Calculated surface energy, density of states near the Fermi level and maximum atomic spin moment for films with (110) faces that contain palladium

Below are 9 films with (110) faces that contain palladium. Their surface energy, density of states near the Fermi level and maximum atomic spin moment come from PBE calculations carried out in GPAW.

| crystal | crystal structure | film | surface energy (J/m²) | DOS within 0.2 eV of the Fermi level (states/eV per atom) | max. spin moment of an atom (μB) |
|---|---|---|---|---|---|
| Fe2PdPt(110) | P4/mmm | 7.7 Å | 2.0 | 1.0 | 3.09 |
| MnZnPd2(110) | Pmmm | 9.0 Å | 1.2 | 0.4 | 3.94 |
| NiPd(110) | P4/mmm | 9.6 Å | 1.7 | 1.6 | 0.94 |
| MnAlNiPd(110) | P4mm | 8.3 Å | 1.4 | 0.5 | 3.88 |
| MnCoPd2(110) | Pmmm | 8.9 Å | 1.5 | 1.0 | 3.87 |
| NiAu2Pd(110) | P4/mmm | 4.1 Å | 1.2 | 1.3 | 0.78 |
| Fe3Pd2Pt(110) | P4/mmm | 3.8 Å | 1.8 | 1.0 | 3.06 |
| FePd(110) | P4/mmm | 7.7 Å | 1.8 | 0.9 | 3.09 |
| MnCo2Pd(110) | P4mm | 7.8 Å | 2.1 | 0.9 | 3.91 |

Crystals with a higher density of states near the Fermi level mostly have a smaller maximum atomic spin moment. MnCoPd2(110) and FePd(110) go against this tendency: MnCoPd2(110) has the higher density of states near the Fermi level (1.0 states/eV per atom against 0.9 states/eV per atom), yet its maximum atomic spin moment, 3.87 μB, is larger than that of FePd(110), 3.09 μB. MnZnPd2(110) has the largest maximum atomic spin moment in the table, 3.94 μB, and NiAu2Pd(110) the smallest, 0.78 μB. Of the crystals listed, 4 contain manganese. Their mean maximum atomic spin moment is 3.90 μB, compared with 2.19 μB for the others.